**Substitution energy, distance to the site's neighbours and change in volume per atom of silicon-doped crystals that contain oxygen**

The table below lists the substitution energy, distance to the site's neighbours and change in volume per atom of 8 silicon-doped crystals that contain oxygen, as calculated with PET-OMat-S+D3(BJ) in UPET 0.3.1.

```
crystal	crystal structure	defect	substitution energy (eV)	mean distance to neighbours (Å)	change in volume (%)
ScZnInO4	R3m	Si-doped, cell of 28 atoms	-0.54	1.88	-3.708
Al3GaO6	R3	Si-doped, cell of 40 atoms	-0.48	1.85	-2.094
NbInO4	P2/c	Si-doped, cell of 24 atoms	-0.72	1.87	-5.873
KNa2AsO4	I-42m	Si-doped, cell of 32 atoms	-2.31	1.65	-0.582
LiAlO2	R-3m	Si-doped, −0.75% biaxial strain in the (0001) plane, cell of 28 atoms	3.98	1.82	-0.050
Sc2AlGaO6	R3	Si-doped, cell of 40 atoms	-1.25	1.85	-1.723
ZrHf3O8	Amm2	Si-doped, cell of 24 atoms	2.94	1.70	-2.488
LaGaO3	R-3c	Si-doped, cell of 30 atoms	-1.47	1.83	-2.588
```

The table shows a broad inverse tendency: where the distance to the site's neighbours is larger, the change in volume per atom is usually smaller. One departure concerns Si-doped Sc2AlGaO6 and Si-doped ZrHf3O8. With a distance to the site's neighbours of 1.85 Å, Si-doped Sc2AlGaO6 exceeds Si-doped ZrHf3O8 (1.70 Å), while its change in volume per atom, at −1.723 %, is larger than that of Si-doped ZrHf3O8, at −2.488 %. The change in volume per atom is largest for Si-doped LiAlO2, at −0.050 %, and smallest for Si-doped NbInO4, at −5.873 %. The 3 crystals that contain aluminium have a mean change in volume per atom of −1.289 %, compared with −3.048 % for the remainder.